Results for crystals that contain aluminium: transverse speed of sound, longitudinal speed of sound, elastic constant C33 and density

The table lists 10 crystals that contain aluminium together with their transverse speed of sound, longitudinal speed of sound, elastic constant C33 and density. All values were calculated with MACE-MPA-0 in MACE.

```
crystal           transverse speed of sound (km/s)  longitudinal speed of sound (km/s)  C33 (GPa)  density (g/cm³)
Hf5Al2C3 (R-3m)                                3.2                                5.45     296.71           10.322
Al3GaPN3 (P3m1)                                4.4                                8.06     275.31            3.640
AlInCdO4 (R3m)                                 2.7                                5.80     273.03            5.950
Al2GeSnO6 (R3)                                 3.6                                6.71     213.73            5.221
Al3Fe4 (I4/mmm)                                3.4                                6.10     175.89            5.708
Al6As3P2N (P3m1)                               3.0                                6.23     170.82            3.149
ScAlIn2N4 (I-4)                                3.2                                6.13     170.39            5.227
TiAlCuRh (P4mm)                                2.5                                5.46     157.33            7.136
Al5Ni (P4/mmm)                                 3.1                                6.38     132.94            3.573
AlGaBiSb (R3m)                                 2.0                                3.74      87.72            5.631
```

The highest density in this set belongs to Hf5Al2C3, and the lowest density belongs to Al6As3P2N. Their values are 10.322 g/cm³ and 3.149 g/cm³. Sorting the rows by density reveals a pattern. Crystals whose density is higher tend to have a longitudinal speed of sound that is lower, though not in every case. The tendency does not hold everywhere. Take Al3GaPN3 and Al6As3P2N. The density of Al3GaPN3 is 3.640 g/cm³ and that of Al6As3P2N is 3.149 g/cm³, so Al3GaPN3 has the higher density. Even so, the longitudinal speed of sound of Al3GaPN3 is higher than that of Al6As3P2N, 8.06 km/s compared with 6.23 km/s. The same kind of exception appears for AlInCdO4 and AlGaBiSb. Although AlInCdO4 has the higher density of the two (5.950 g/cm³ against 5.631 g/cm³), its longitudinal speed of sound of 5.80 km/s is higher than that of AlGaBiSb, which is 3.74 km/s. A useful pair is Al3Fe4 and AlGaBiSb. Their density is almost equal (5.708 g/cm³ and 5.631 g/cm³), but the longitudinal speed of sound is 6.10 km/s for Al3Fe4 and 3.74 km/s for AlGaBiSb.